**Distance to the site's neighbours, density of states near the Fermi level, change in volume per atom and substitution energy for a set of lead-doped crystals that contain phosphorus**

Table 1 lists the distance to the site's neighbours, density of states near the Fermi level, change in volume per atom and substitution energy of 10 lead-doped crystals that contain phosphorus, calculated at the PBEsol level with VASP 6.6.1.

```
crystal    crystal structure                                                              defect  mean distance to neighbours (Å)  DOS within 0.4 eV of the Fermi level (states/eV per atom)  change in volume (%)  substitution energy (eV)
GaSbP6                   R3m  Pb-doped, +2% biaxial strain in the (0001) plane, cell of 32 atoms                             2.93                                                      0.221                 3.167                       0.3
GaInSbP                 P3m1                                          Pb-doped, cell of 36 atoms                             2.77                                                      0.223                 1.075                       1.0
Ga2SbP                  P3m1                                          Pb-doped, cell of 36 atoms                             2.79                                                      0.139                 2.300                       1.2
Ga4Sb3P                P-43m                                          Pb-doped, cell of 32 atoms                             2.85                                                      0.129                 2.541                       1.3
InBP2                    R3m                                          Pb-doped, cell of 28 atoms                             2.59                                                      0.212                −0.021                       1.5
AlIn3PN3                P3m1                                          Pb-doped, cell of 32 atoms                             2.29                                                      0.151                 1.465                       2.1
CaCuP               P6_3/mmc                                          Pb-doped, cell of 24 atoms                             2.63                                                      0.286                 5.678                       2.6
Al2In2PN3               Pmm2                                          Pb-doped, cell of 32 atoms                             2.51                                                      0.155                 2.963                       3.0
GaB5As3P3               P3m1                                          Pb-doped, cell of 36 atoms                             2.56                                                      0.133                 5.797                       3.2
Al3Ga3PN5               P3m1                                          Pb-doped, cell of 36 atoms                             2.44                                                      0.088                 3.775                       4.8
```

Pb-doped GaSbP6 shows the largest distance to the site's neighbours in the set, 2.93 Å, and Pb-doped AlIn3PN3 the smallest, 2.29 Å. With few exceptions, the distance to the site's neighbours is smaller where the substitution energy is higher.

One departure from this trend involves Pb-doped GaB5As3P3 and Pb-doped AlIn3PN3: although the substitution energy of Pb-doped GaB5As3P3 is higher (3.2 eV versus 2.1 eV), its distance to the site's neighbours, 2.56 Å, is larger than that of Pb-doped AlIn3PN3, 2.29 Å. A mean distance to the site's neighbours of 2.83 Å is found for the 4 crystals that contain antimony, and one of 2.50 Å for all others. The defects are neutral, and their energies refer to atoms exchanged with the pure elements.